In this experiment the elastic constant C11, minimum optical phonon frequency and formation energy of 8 crystals of space group R-3m were computed with AM05, and SIESTA 5.4.2 was used for all runs. The table collects the results.

| crystal | C11 (GPa) | min. optical phonon at Γ (cm⁻¹) | formation energy (eV/atom) |
|---|---|---|---|
| Na3AgO2 | 57.9 | −48.03 | −0.885 |
| MgSn2Bi2 | 73.0 | 52.18 | −0.012 |
| AgAu3O2 | 125.3 | 66.07 | 0.107 |
| MgSn2As2 | 100.2 | 68.34 | −0.239 |
| Cu3AgO2 | 110.9 | 84.18 | −0.259 |
| Cd2NF | 163.5 | 104.55 | −0.561 |
| YAlN2 | 349.7 | 175.82 | −1.504 |
| Zr2BC | 348.7 | 198.94 | −0.707 |

The elastic constant C11 spans from 57.9 GPa for Na3AgO2 to 349.7 GPa for YAlN2. Crystals with a higher minimum optical phonon frequency tend to have a higher elastic constant C11 as well.

Compare MgSn2As2 with AgAu3O2: although MgSn2As2 has the higher minimum optical phonon frequency, 68.34 cm⁻¹ as opposed to 66.07 cm⁻¹, its elastic constant C11 (100.2 GPa) is lower than that of AgAu3O2 (125.3 GPa). If only the 3 crystals that contain oxygen are taken, the mean elastic constant C11 is 98.0 GPa. For the crystals that remain it is 207.0 GPa. In the phonon table, negative frequencies stand for imaginary ones. An imaginary frequency means that the structure is not stable in this form.